Below are PBEsol values of Drude plasma energy, c-axis product of resistivity and mean free path, density and formation energy for 21 crystals of space group R-3m, all calculated with VASP 6.6.1.

```
crystal,Drude plasma energy (eV),c-axis product of resistivity and mean free path (×10⁻¹⁶ Ω m²),density (g/cm³),formation energy (eV/atom)
MgAg,8.3,8.9,6.066,-0.12
La2HC,3.6,31.7,6.387,-0.33
AlPt,7.1,7.3,12.564,-0.80
AlNiCu2,5.6,12.4,7.392,-0.01
W4Mo,7.7,7.7,17.633,0.00
Ti2AlN,3.6,14.4,4.369,-1.24
Zr2AlN,3.9,16.0,5.753,-1.17
CoNiCu2,5.8,10.7,9.385,0.08
Ti2AlC,3.6,58.9,4.083,-0.72
Al3Ni,6.4,11.7,4.082,-0.24
Li3Zn2,6.5,15.2,3.446,-0.16
PtSnO2,4.5,42.8,9.891,-0.70
FeNi,6.1,9.3,8.830,0.01
CoCu3,6.6,8.8,9.347,0.08
HfTiN2,7.3,8.2,10.176,-1.95
TiVSi2,3.2,26.3,4.290,-0.27
CuAuSn,7.1,13.2,11.215,-0.04
TiW4,5.6,14.2,16.696,-0.11
ScTiN2,5.8,9.3,4.959,-2.04
Ta2Al3Pt,3.9,14.4,11.534,-0.60
La2CF,4.4,18.7,6.787,-1.50
```

Of all entries, MgAg has the highest Drude plasma energy, at 8.3 eV, and TiVSi2 the lowest Drude plasma energy, at 3.2 eV. A larger c-axis product of resistivity and mean free path mostly goes with a lower Drude plasma energy, though not in every case.

Li3Zn2 runs against this trend: its c-axis product of resistivity and mean free path is larger than that of AlNiCu2 (15.2 ×10⁻¹⁶ Ω m² against 12.4 ×10⁻¹⁶ Ω m²), yet its Drude plasma energy is higher (6.5 eV against 5.6 eV). A mean Drude plasma energy of 3.9 eV holds for the 3 crystals that contain carbon, compared with 5.8 eV for the remaining ones.